### Point defects in crystals that contain nickel: calculated distance to the site's neighbours and change in volume per atom

We report the distance to the site's neighbours and change in volume per atom of 10 point defects in crystals that contain nickel. All values were obtained from MACE-MPA-0 calculations performed with MACE.

```
crystal     crystal structure                      defect  mean distance to neighbours (Å)  change in volume (%)
CoNi3Si8               P4/mmm  Fe-doped, cell of 48 atoms                             2.33                  −0.2
ScNi5                  P6/mmm                      10% Mn                             2.42                   1.7
NiS                       R3m                    16.7% Cu                             2.43                   1.7
CoNiSiGe                 Pmm2                    12.5% Cu                             2.47                   0.6
Fe2Ni3                   R-3m                    8.33% Mn                             2.53                   0.8
MnCoNi3Pt3               P4mm                    8.33% Fe                             2.62                  −0.9
GaNi3              Cu3Au type  Bi-doped, cell of 32 atoms                             2.64                   2.7
Co2Ni2SiGe                 Pm                      25% Pt                             2.65                   4.6
Al5Ni3                   C2/m                    8.33% Fe                             2.65                   0.2
TiNiSi                 P4/nmm                       25% V                             2.73                  −2.3
```

The present results reveal no clear association between distance to the site's neighbours and change in volume per atom. Among the crystals considered, TiNiSi with 25% V has the largest distance to the site's neighbours (2.73 Å), while Fe-doped CoNi3Si8 has the smallest (2.33 Å).